Here we look at 10 crystals that contain titanium. For each of them the table gives the mean nearest-neighbour distance, Young's modulus and bulk modulus, calculated with PET-OMat-S in UPET.

```
crystal,mean nearest-neighbour distance (Å),Young's modulus (GPa),bulk modulus (GPa)
Sc3TiN4 (Pm-3m),2.221,389,204.13
HfTi2TaO8 (Pmmm),2.012,247,209.37
Ti2NiIrSi2 (P2_1/m),2.431,228,185.47
TiTaAl4 (Amm2),2.727,176,119.46
Ti2CoRuSi8 (P2/m),2.428,163,128.03
Ti3MoSi2 (P-3m1),2.583,163,159.96
Ti4Al7Rh (Pmmm),2.753,162,115.28
TiCoNiSi3 (R3m),2.344,159,151.44
Ti2NbCo4Ag (P2/m),2.489,136,166.62
ZrTiPb2O6 (P4mm),2.049,102,79.93
```

- If we compare the Young's modulus with the bulk modulus, we see a general tendency for a higher Young's modulus to come with a higher bulk modulus.
- The tendency is not without exceptions. Compare TiTaAl4 with Ti2NbCo4Ag: the Young's modulus of TiTaAl4, 176 GPa, is higher than the 136 GPa of Ti2NbCo4Ag, and yet the bulk modulus of TiTaAl4, 119.46 GPa, is lower than that of Ti2NbCo4Ag, 166.62 GPa.
- Among the crystals in the table, HfTi2TaO8 has the highest bulk modulus (209.37 GPa), and ZrTiPb2O6 has the lowest bulk modulus (79.93 GPa).